## Table of effective electron mass, effective hole mass and minimum direct gap: crystals of three elements

Here are the effective electron mass, effective hole mass and minimum direct gap of 11 crystals of three elements. None of these values is taken from experiment: each comes from my own GLLB-SC calculation in GPAW 26.7.0. I did not relax the structures again, as this had been done beforehand with PBE.

| crystal | electron mass (mₑ) | hole mass (mₑ) | minimum direct gap (eV) |
|---|---|---|---|
| Ga3InN4 (Cm) | 0.133 | 0.393 | 1.7 |
| TiSi5C6 (P3m1) | 0.644 | 0.904 | 2.1 |
| Ga2CdSe4 (I-4) | 0.163 | 0.391 | 2.4 |
| MgSnP2 (I-42d) | 0.186 | 0.337 | 2.4 |
| MgZn3Se4 (P3m1) | 0.139 | 0.361 | 2.4 |
| GeSnO4 (P-42_1m) | 0.234 | 2.173 | 2.5 |
| Al4AsP3 (Amm2) | 0.320 | 0.354 | 2.5 |
| Zn7HgS8 (P3m1) | 0.192 | 0.459 | 2.8 |
| ScTlS2 (P6_3/mmc) | 1.108 | 0.385 | 3.0 |
| ZrGe3O8 (C222) | 0.425 | 2.695 | 4.3 |
| BaTiO3 (R3m) | 1.600 | 1.928 | 5.0 |

I find the largest minimum direct gap for BaTiO3 (5.0 eV) and the smallest for Ga3InN4 (1.7 eV). Crystals with a larger effective electron mass mostly have a larger minimum direct gap as well.

One counterexample is TiSi5C6 compared with Zn7HgS8. Its effective electron mass is larger (0.644 mₑ versus 0.192 mₑ), while its minimum direct gap is smaller (2.1 eV versus 2.8 eV). Of the crystals in the table, 3 contain oxygen. Their mean minimum direct gap is 3.9 eV, against 2.4 eV for the remaining ones.